Crystals of space group Immm that contain nitrogen and their mean nearest-neighbour distance and density

Below are 16 crystals of space group Immm that contain nitrogen. The columns give their mean nearest-neighbour distance and density. These values come from MACE-MPA-0 calculations in MACE 0.3.16. The mean atomic mass does not come from the calculations. The formula fixes it.

```
crystal,mean nearest-neighbour distance (Å),mean atomic mass (u),density (g/cm³)
Zr2HfN3,2.268,67.2,9.3
Zr2MoN3,2.248,53.4,7.6
Sc3SN2,2.244,32.5,4.1
Hf2NbN3,2.232,82.0,11.8
GaIn2N3,2.230,56.9,7.9
Hf2MoN3,2.228,82.5,12.1
Sc4AlN5,2.188,27.7,4.2
Sc2GaN3,2.178,33.6,5.1
La2TaN3O,2.145,73.8,8.2
Nb2VN3,2.136,46.5,7.5
Sc2AlN3,2.135,26.5,4.2
Nb2WCN2,2.132,68.3,10.5
Ti3CN2,2.123,30.6,5.3
VW2N3,2.070,76.8,13.0
Ti2CrN3,2.061,31.6,5.8
Lu2TaN3O,2.036,84.1,10.5
```

Knowing the mean nearest-neighbour distance does not help to predict the density for these crystals. The largest mean nearest-neighbour distance belongs to Zr2HfN3, with 2.268 Å. The smallest belongs to Lu2TaN3O, with 2.036 Å. Compare VW2N3 with Ti2CrN3. Their mean nearest-neighbour distances are close, 2.070 Å and 2.061 Å. Their densities are not, 13.0 g/cm³ and 5.8 g/cm³.